# Comparing layer spacing and work function in sheets that contain palladium

What the table holds is the layer spacing and work function of 11 sheets that contain palladium, and every value comes from a PBE+D3(BJ) calculation run in VASP.

<table>
<tr><th>crystal</th><th>form</th><th>layer spacing (Å)</th><th>work function (eV)</th></tr>
<tr><td>Nb2PdS6</td><td>2 layers</td><td>5.725</td><td>5.6</td></tr>
<tr><td>TaNbPdS6</td><td>2 layers</td><td>5.734</td><td>5.6</td></tr>
<tr><td>Ta2PdSe2S4</td><td>2 layers</td><td>5.904</td><td>5.5</td></tr>
<tr><td>Ta2PdS6</td><td>2 layers</td><td>5.740</td><td>5.5</td></tr>
<tr><td>Ta2PdSe4S2</td><td>2 layers</td><td>6.033</td><td>5.3</td></tr>
<tr><td>TaNbPdSe6</td><td>2 layers</td><td>6.082</td><td>5.2</td></tr>
<tr><td>Ta2PdSe6</td><td>2 layers</td><td>6.095</td><td>5.1</td></tr>
<tr><td>AlPd4RuI2</td><td>2 layers</td><td>10.348</td><td>4.7</td></tr>
<tr><td>ScPd5I2</td><td>2 layers</td><td>9.755</td><td>4.5</td></tr>
<tr><td>PdAs2</td><td>3 layers</td><td>5.881</td><td>4.5</td></tr>
<tr><td>PdBi2</td><td>2 layers</td><td>6.497</td><td>3.8</td></tr>
</table>

If we look down the layer spacing column, AlPd4RuI2 has the largest layer spacing, 10.348 Å, while Nb2PdS6 has the smallest layer spacing, 5.725 Å. As a rough rule in this table, a larger work function goes along with a smaller layer spacing, with some exceptions.

Take TaNbPdSe6 and PdAs2, though. The work function of TaNbPdSe6 is larger, 5.2 eV to 4.5 eV, but its layer spacing, at 6.082 Å, is larger than the 5.881 Å of PdAs2. Split the table into the 6 crystals that contain tantalum and the others, and the mean layer spacing is 5.931 Å for the first group and 7.641 Å for the second.